# Notes on crystals of space group Pnma: volume per atom and formation energy

Below are 16 crystals of space group Pnma. For each, the volume per atom and formation energy were calculated with MACE-MPA-0, using MACE.

| crystal | volume per atom (Å³) | formation energy (eV/atom) |
|---|---|---|
| FeCo2B | 9.56 | -0.223 |
| AlAu | 17.51 | -0.400 |
| GaAu | 18.63 | -0.236 |
| Cs3ClO | 36.75 | -1.479 |
| InSe | 26.65 | -0.418 |
| YNi | 20.28 | -0.432 |
| SnPbO3 | 14.01 | -1.541 |
| MnB | 7.97 | -0.550 |
| ZnSnO3 | 11.47 | -1.642 |
| HfCrC | 13.05 | -0.291 |
| CaHfS3 | 21.65 | -1.760 |
| GdScO3 | 12.75 | -3.664 |
| GaInO3 | 10.93 | -1.811 |
| ScCoSi | 14.55 | -0.838 |
| Li2HClO | 15.20 | -1.797 |
| CsGeI3 | 44.13 | -0.986 |

Knowing the formation energy of a crystal in this table does not tell us much about its volume per atom.